Listed below are 12 crystals of space group I4mm together with their minimum direct gap, volume per atom and formation energy. These values were obtained from calculations with PBE performed in VASP.

```
crystal,minimum direct gap (eV),volume per atom (Å³),formation energy (eV/atom)
LaYGeO4,0.63,15.44,-2.620
LaScPbO4,2.12,15.12,-2.764
HfTiPb2O6,2.77,13.69,-2.443
Pb5Te3SeS,0.55,32.91,-0.437
BePb4Se4S,0.71,27.91,-0.414
WSiO5,1.72,15.08,-2.189
KLi2AuO2,3.22,14.91,-1.267
LuScAlN3,0.55,11.44,-1.500
YGaPbO4,1.59,13.73,-2.115
La3ScCl4O4,4.12,19.12,-3.091
SrScGaO4,3.43,12.69,-2.505
ScBiSeO2,1.89,17.08,-1.886
```

Ordering the crystals by volume per atom did not bring their minimum direct gap into any evident pattern. PBE usually gives volumes slightly larger than measured ones, and therefore densities that are slightly too low.